The band gaps of crystals of space group P6_3/mmc

For 7 crystals of space group P6_3/mmc, the band gaps were calculated with vdW-DF-cx, using VASP 6.6.1. The table collects the results. The crystal structures had been relaxed with PBEsol before these calculations. The mean atomic mass is not a calculated result. It follows directly from the formula.

| crystal | band gap (eV) | mean atomic mass (u) |
|---|---|---|
| Ta3C2 | 0.0 | 113.4 |
| Mn3Ir | 0.0 | 89.3 |
| ScBiO3 | 1.8 | 60.4 |
| Zr3C2 | 0.0 | 59.5 |
| ScInO3 | 2.1 | 41.6 |
| YScO3 | 3.3 | 36.4 |
| ScGaO3 | 2.9 | 32.5 |

Averaged over the 4 crystals that contain oxygen, the band gap is 2.5 eV. For the remaining crystals it is 0.0 eV. There is a tendency for the mean atomic mass to be lower in crystals whose band gap is larger. The tendency does not hold for ScBiO3 and Zr3C2. The band gap of ScBiO3 is larger (1.8 eV against 0.0 eV), but its mean atomic mass is higher (60.4 u against 59.5 u).